Listed are 8 films that contain indium together with their band gap and ionisation energy. The values were calculated in the unnamed plane-wave code with r2SCAN.

| crystal | crystal structure | film | band gap (eV) | ionisation energy (eV) |
|---|---|---|---|---|
| InBiSbAs(11-20) | R3m | 4.1 Å | 0.23 | 4.388 |
| In3Sb2As(010) | Imm2 | 6.9 Å | 0.58 | 4.974 |
| Mg2InCuS4(100) | I-42m | 14.0 Å | 1.42 | 5.150 |
| GaInAs2(11-20) | R3m | 6.2 Å | 0.63 | 5.201 |
| InN(11-20) | wurtzite | 5.4 Å | 0.56 | 5.307 |
| MgAlInO4(11-20) | R3m | 8.3 Å | 2.43 | 5.918 |
| In2S3(11-20) | R-3c | 9.9 Å | 0.95 | 6.430 |
| GaInF6(11-20) | R-3 | 7.8 Å | 4.29 | 10.103 |

For most pairs of crystals in the table, the one with the higher ionisation energy also has the larger band gap. One departure from this pattern concerns InN(11-20) and Mg2InCuS4(100). The ionisation energy of InN(11-20) is higher (5.307 eV against 5.150 eV), while its band gap is smaller (0.56 eV against 1.42 eV). A mean ionisation energy of 4.854 eV is found for the 3 entries that contain arsenic, compared with 6.582 eV for the rest of the table. Among the crystals listed, GaInF6(11-20) has the highest ionisation energy, at 10.103 eV, and InBiSbAs(11-20) the lowest, at 4.388 eV.